Values of outward shift of the neighbours and maximum shift of a host atom obtained for point defects in crystals that contain aluminium

The table below lists the outward shift of the neighbours and maximum shift of a host atom of 9 point defects in crystals that contain aluminium, as calculated with PBEsol in VASP 6.6.1.

```
crystal     crystal structure                                                                  defect  mean outward shift of neighbours (Å)  max. shift of a host atom (Å)
Al4Bi2O9                 Pbam                               O vacancy (site 3 of 4), cell of 29 atoms                                −0.050                           0.42
Al7GaP8                   R3m                               P vacancy (site 3 of 8), cell of 47 atoms                                −0.236                           0.40
AlGa3P4                  P3m1                               P vacancy (site 3 of 4), cell of 31 atoms                                −0.146                           0.32
Al2Ru                    Fddd                                            Al vacancy, cell of 23 atoms                                −0.080                           0.28
AlGa5As4P2                 Pm              Al-on-P antisite (next to 1 Al and 3 Ga), cell of 24 atoms                                 0.106                           0.13
HfAl2                P6_3/mmc                                     Al-on-Hf antisite, cell of 36 atoms                                 0.008                           0.09
AlAg                  WC type  Al vacancy, +0.8% biaxial strain in the (0001) plane, cell of 35 atoms                                −0.033                           0.07
ZnAl6Pd                  Pmmm                       Pd-on-Al antisite (site 3 of 3), cell of 32 atoms                                −0.027                           0.06
Al2CuPt                P4/mmm                                     Pt-on-Cu antisite, cell of 32 atoms                                 0.024                           0.05
```

The outward shift of the neighbours and the maximum shift of a host atom generally moved in opposite directions: a larger outward shift of the neighbours mostly went with a smaller maximum shift of a host atom. Compared with the Pd-on-Al antisite in ZnAl6Pd, the Al-on-P antisite in AlGa5As4P2 had a larger outward shift of the neighbours, 0.106 Å against −0.027 Å, and yet a larger maximum shift of a host atom, 0.13 Å against 0.06 Å, contrary to the tendency. The largest maximum shift of a host atom in the table was that of the O vacancy in Al4Bi2O9 (0.42 Å), and the smallest was that of the Pt-on-Cu antisite in Al2CuPt (0.05 Å).